Films with (11-20) faces, calculated mean nearest-neighbour distance, ionisation energy and minimum direct gap

Below are the mean nearest-neighbour distance, ionisation energy and minimum direct gap of 6 films with (11-20) faces. The values come from r2SCAN calculations done in the unnamed code, not from measurement.

| crystal | crystal structure | film | mean nearest-neighbour distance (Å) | ionisation energy (eV) | minimum direct gap (eV) |
|---|---|---|---|---|---|
| In4AsP3(11-20) | R3m | 10.5 Å | 2.5488 | 5.32 | 1.32 |
| AlInSbAs(11-20) | P3m1 | 17.3 Å | 2.5482 | 5.05 | 0.90 |
| Ga4InP5(11-20) | R3m | 5.9 Å | 2.3544 | 5.61 | 0.91 |
| Zn3HgS4(11-20) | P3m1 | 7.7 Å | 2.3016 | 6.29 | 2.26 |
| Ga2In2AsN3(11-20) | R3m | 7.1 Å | 2.0106 | 5.12 | 0.62 |
| Mg2ZnCdO4(11-20) | P3m1 | 5.0 Å | 1.9343 | 5.70 | 2.14 |

The largest minimum direct gap belongs to Zn3HgS4(11-20), at 2.26 eV. The smallest belongs to Ga2In2AsN3(11-20), at 0.62 eV. The ionisation energy and the minimum direct gap broadly follow each other in this table: where one is higher, the other is mostly larger. Against the tendency, the minimum direct gap of Ga4InP5(11-20) is smaller than that of In4AsP3(11-20) (0.91 eV against 1.32 eV), even though Ga4InP5(11-20) has the higher ionisation energy (5.61 eV against 5.32 eV). For the 3 entries that contain arsenic, the minimum direct gap averages 0.95 eV. The remaining entries average 1.77 eV.